Band gaps of crystals that contain titanium

Calculations with vdW-DF-cx in SIESTA gave band gaps for 8 crystals that contain titanium, as tabulated below. Structural relaxation was done separately, with r2SCAN+D3(BJ), before these runs. The mean atomic mass is not a calculated result. It follows from the formula.

| crystal | band gap (eV) | mean atomic mass (u) |
|---|---|---|
| TiSe2 (P6_3/mmc) | 0.00 | 68.60 |
| TiSb2O6F2 (P-3m1) | 1.55 | 38.67 |
| TiAs2O6F2 (P-3m1) | 2.34 | 30.15 |
| TiTe2 (P6_3/mmc) | 0.00 | 101.02 |
| TiS2 (P6_3/mmc) | 0.00 | 37.33 |
| TiP2O6F2 (P-3m1) | 2.36 | 22.16 |
| TiMoTe4 (Pmn2_1) | 0.00 | 109.04 |
| TiN2O6F2 (P-3m1) | 1.28 | 19.08 |

Crystals with a larger band gap mostly have a lower mean atomic mass. An exception: TiAs2O6F2 has a band gap of 2.34 eV against 1.28 eV for TiN2O6F2, so the larger value, but a mean atomic mass of 30.15 u against 19.08 u, which is higher. The 4 entries that contain oxygen have an average band gap of 1.88 eV, compared with 0.00 eV for all other entries.